### Calculated band gap, effective electron mass and effective hole mass of crystals of space group P3m1

We calculated the band gap, effective electron mass and effective hole mass of 19 crystals of space group P3m1 with GLLB-SC, using GPAW, and collect the results in the table below. The crystal structures used in these calculations had been relaxed beforehand with PBEsol. The mean atomic mass listed in the table is not a calculated quantity but follows directly from the chemical formula.

| crystal | band gap (eV) | electron mass (mₑ) | mean atomic mass (u) | hole mass (mₑ) |
|---|---|---|---|---|
| YScO3 | 6.712 | 0.997 | 36 | 1.1 |
| CsRbSnF6 | 9.511 | 0.983 | 50 | 1.5 |
| Al2GaAsP2 | 2.419 | 0.344 | 43 | 0.3 |
| Al4Ga4AsP7 | 1.978 | 0.337 | 42 | 0.3 |
| GaBSbP | 1.053 | 0.306 | 58 | 0.2 |
| Mg3HgSeS3 | 2.551 | 0.245 | 56 | 0.5 |
| HgPbSeS | 1.140 | 0.231 | 130 | 0.6 |
| Mg2HgS3 | 2.377 | 0.221 | 58 | 0.5 |
| MgCdSeS | 3.247 | 0.215 | 62 | 0.6 |
| MgZn5S6 | 3.947 | 0.214 | 45 | 0.6 |
| MgBeHg2S4 | 1.080 | 0.214 | 70 | 0.5 |
| Zn2Cd4SeS5 | 1.755 | 0.163 | 68 | 0.5 |
| Zn2HgS3 | 1.731 | 0.152 | 71 | 0.4 |
| MgZn5Se6 | 2.536 | 0.135 | 69 | 0.4 |
| Zn2Cd2Te2SeS | 1.446 | 0.132 | 90 | 0.3 |
| MgZn5Te6 | 2.163 | 0.116 | 93 | 0.3 |
| Cd2HgS3 | 1.305 | 0.112 | 87 | 0.3 |
| GaIn2P3 | 1.318 | 0.110 | 65 | 0.2 |
| ZnCdSe2 | 1.610 | 0.109 | 84 | 0.3 |

The mean atomic mass and the effective electron mass are inversely correlated: where the mean atomic mass is higher, the effective electron mass is usually smaller. For HgPbSeS and GaIn2P3 the trend is reversed: HgPbSeS has the higher mean atomic mass of the two (130 u against 65 u), while its effective electron mass is larger (0.231 mₑ against 0.110 mₑ). Values of the effective electron mass span the interval between 0.109 mₑ, found for ZnCdSe2, and 0.997 mₑ, found for YScO3. Each step down the group in the series MgZn5S6 0.214 mₑ, MgZn5Se6 0.135 mₑ, MgZn5Te6 0.116 mₑ is accompanied by a decrease in the effective electron mass.